**Calculated density of states near the Fermi level and work function for films that contain germanium**

Density of states near the Fermi level and work function of 11 films that contain germanium, from optB86b-vdW calculations in VASP. Before these calculations, all structures were relaxed with PBEsol.

| crystal | crystal structure | film | DOS within 0.2 eV of the Fermi level (states/eV per atom) | work function (eV) |
|---|---|---|---|---|
| BaMg2Ge2(100) | – | 9 Å, Mg at the surface | 0.32 | 3.32 |
| HfTa2Si4Ge2(001) | C222 | 6.7 Å | 0.87 | 4.45 |
| W3Si4Ge2(100) | Fmm2 | 6.9 Å | 0.71 | 4.52 |
| Ni2SiGe(010) | Pmc2_1 | 16.9 Å | 0.43 | 4.54 |
| NiGe(110) | Pnma | 7.2 Å | 0.55 | 4.62 |
| SiGe2C(100) | Pmn2_1 | 9.3 Å | 0.26 | 4.65 |
| NiRuGe2(001) | P2_1 | 14.2 Å | 0.54 | 4.66 |
| Ti2Ni2GeSn(110) | – | 8 Å, Sn at the surface | 0.70 | 4.70 |
| MnAlGe(100) | P4/nmm | 7.7 Å | 0.67 | 4.71 |
| PtGe2(010) | Pnnm | 15.5 Å | 0.45 | 4.72 |
| Nb2GeS(010) | Imm2 | 3.5 Å | 0.88 | 4.75 |

Nb2GeS(010) has the highest density of states near the Fermi level (0.88 states/eV per atom), and SiGe2C(100) has the lowest density of states near the Fermi level (0.26 states/eV per atom). Work function shows no clear dependence on density of states near the Fermi level among these crystals.